# Crystals of space group P4/mmm compared by elastic constant C33, Young's modulus and elastic constant C11

For 10 crystals of space group P4/mmm, the elastic constant C33, Young's modulus and elastic constant C11 below were calculated with PET-OMat-S in UPET. Unlike the other columns, the mean atomic mass comes from the formula, not from the calculations.

| crystal | C33 (GPa) | Young's modulus (GPa) | C11 (GPa) | mean atomic mass (u) |
|---|---|---|---|---|
| GaHgRe2 | 105 | 79.55 | 63 | 160.7 |
| Rh2WMo | 445 | 360.19 | 539 | 121.4 |
| Zr2CuPt | 156 | 74.82 | 161 | 110.3 |
| MnFe2CoPt2 | 237 | 182.46 | 266 | 102.6 |
| MnCrTe2 | 120 | 68.63 | 82 | 90.5 |
| Ti2NiW | 247 | 141.21 | 232 | 84.6 |
| TaNbCo6 | 307 | 290.37 | 307 | 78.4 |
| Al4CoPtRu2 | 326 | 244.27 | 277 | 70.5 |
| Mg6SbPN2 | 148 | 141.33 | 146 | 32.7 |
| TiCoF6 | 247 | 84.87 | 103 | 27.6 |

Crystals with a higher elastic constant C33 mostly have a higher elastic constant C11. TiCoF6 breaks this tendency: its elastic constant C33 is higher than that of Zr2CuPt (247 GPa against 156 GPa), yet its elastic constant C11 is lower (103 GPa against 161 GPa). Of these, Rh2WMo has the highest elastic constant C33 (445 GPa) and GaHgRe2 the lowest elastic constant C33 (105 GPa).